The following 9 crystals of space group P3m1 are listed with their band gap and effective hole mass, as calculated in GPAW with r2SCAN+D3(BJ). Geometry relaxation was done separately, with PBE+D3(BJ).

| crystal | band gap (eV) | hole mass (mₑ) |
|---|---|---|
| AlGa4In3Te8 | 0.52 | 0.203 |
| GaIn3Se3S | 0.82 | 0.237 |
| Ga7InSe8 | 1.08 | 0.259 |
| Ga4In4Se5S3 | 0.98 | 0.326 |
| Ga6In2Se5S3 | 1.20 | 0.333 |
| Al4Te2SeS | 1.23 | 0.407 |
| Ga3InS4 | 1.67 | 0.410 |
| Sn3SeS5 | 1.08 | 0.595 |
| ZnPbNCl | 1.69 | 1.158 |

Crystals with a larger band gap mostly have a larger effective hole mass as well. Against the tendency: band gap 1.23 eV for Al4Te2SeS and 1.08 eV for Sn3SeS5, effective hole mass 0.407 mₑ and 0.595 mₑ. The effective hole mass of Al4Te2SeS is thus smaller despite its larger band gap. The band gap of Ga3InS4 (1.67 eV) is close to that of ZnPbNCl (1.69 eV). Their effective hole masses differ clearly: 0.410 mₑ against 1.158 mₑ.